Values of estimated Vickers hardness and elastic constant C44 calculated for crystals that contain nitrogen

Calculations with PET-OMat-S+D3(BJ), carried out in UPET, provided the estimated Vickers hardness and elastic constant C44 of the 15 crystals that contain nitrogen given in the table. The column for the mean atomic mass contains no calculated results, since this quantity is determined by the formula.

\begin{tabular}{lrrrr}
\hline
crystal & structure & estimated Vickers hardness (GPa) & C44 (GPa) & mean atomic mass (u) \\
\hline
GaN & zinc blende & 16 & 150.2 & 41.87 \\
GaAlN2 & P3m1 & 18 & 100.1 & 31.18 \\
Ga2InN3 & P3m1 & 13 & 71.3 & 49.38 \\
GaInN2 & P3m1 & 12 & 65.1 & 53.14 \\
InAlN2 & P3m1 & 12 & 67.8 & 42.45 \\
Ga3InN4 & P-4m2 & 13 & 120.8 & 47.50 \\
BN & zinc blende & 55 & 428.3 & 12.41 \\
Si3N4 & I-43d & 25 & 219.1 & 20.04 \\
Ga3In2N5 & R3m & 12 & 67.7 & 50.88 \\
AlN & zinc blende & 19 & 181.9 & 20.49 \\
Al2InAs2N & I-4m2 & 5 & 38.9 & 55.44 \\
InN & zinc blende & 8 & 79.9 & 64.41 \\
AlGaPN & P3m1 & 8 & 43.9 & 35.42 \\
SiGe5N8 & R-3m & 28 & 161.1 & 35.95 \\
AlBN2 & P3m1 & 21 & 126.2 & 16.45 \\
\hline
\end{tabular}

With 55 GPa, BN has the highest estimated Vickers hardness of all crystals in the table, whereas the estimated Vickers hardness of Al2InAs2N is lowest, at 5 GPa. The estimated Vickers hardnesses and elastic constants C44 in the table are broadly correlated: crystals with a higher estimated Vickers hardness mostly show a higher elastic constant C44.

This trend is not followed by GaInN2 and InN. For GaInN2, the estimated Vickers hardness is 12 GPa and the elastic constant C44 is 65.1 GPa, while for InN they are 8 GPa and 79.9 GPa. Thus the estimated Vickers hardness of GaInN2 is higher, but its elastic constant C44 is lower. A mean estimated Vickers hardness of 11 GPa is obtained for the 7 crystals that contain indium, compared with 24 GPa for the rest. Along the series BN 55 GPa, AlN 19 GPa, GaN 16 GPa, InN 8 GPa, in which one element is replaced by the one below it in the same group, the estimated Vickers hardness decreases at each step.